A table of density of states near the Fermi level, net spin moment per atom, volume per atom and Fermi velocity for crystals that contain iron

Below are 8 crystals that contain iron with their density of states near the Fermi level, net spin moment per atom, volume per atom and Fermi velocity, calculated with r2SCAN using VASP 6.6.1.

```
crystal	structure	DOS within 0.2 eV of the Fermi level (states/eV per atom)	net moment per atom (μB)	volume per atom (Å³)	mean Fermi velocity (×10⁵ m/s)
FeNi3	P4/mmm	0.984	1.2	10.857	3.2
FeCoNi2	P4mm	0.687	1.5	10.905	3.8
FeCu3	Fm-3m	0.521	0.8	11.752	5.1
Fe3Pd	Cu3Au type	0.982	2.3	13.000	3.1
FeMo	P4/nmm	0.645	1.2	13.843	4.0
FePd3	P4/mmm	0.660	1.0	14.375	5.3
MnFePdPt	P4mm	0.738	2.0	14.649	3.3
ThFe2	I4/mmm	1.007	1.5	19.484	3.0
```

The net spin moment per atom does not follow the volume per atom in any clear way. The largest volume per atom belongs to ThFe2 (19.484 Å³), the smallest volume per atom to FeNi3 (10.857 Å³). The volume per atom of FePd3 (14.375 Å³) is close to that of MnFePdPt (14.649 Å³). Their net spin moment per atom, however, differs clearly, at 1.0 μB against 2.0 μB.